The table lists Young's modulus and Debye temperature for 7 crystals of three elements. We compute every value with PET-OMAD-S, running UPET 0.3.1.

| crystal | structure | Young's modulus (GPa) | elastic Debye temperature (K) |
|---|---|---|---|
| PbClF | P4/nmm | 52 | 202.3 |
| Ba3PbF8 | Pm-3m | 51 | 229.0 |
| Na2BrCl | P4/mmm | 34 | 253.1 |
| BaMgSi | P4/nmm | 56 | 268.7 |
| Si4GeSn3 | Cmm2 | 76 | 290.1 |
| LuBO3 | R-3c | 85 | 319.1 |
| LiGaS2 | I-42d | 56 | 332.3 |

- LuBO3 has the highest Young's modulus in the table, 85 GPa, and Na2BrCl has the lowest, 34 GPa.
- When the Young's modulus goes up, the Debye temperature mostly goes up with it.
- One exception shows up with PbClF and Na2BrCl: PbClF has the higher Young's modulus (52 GPa against 34 GPa), and still its Debye temperature is lower, 202.3 K against 253.1 K.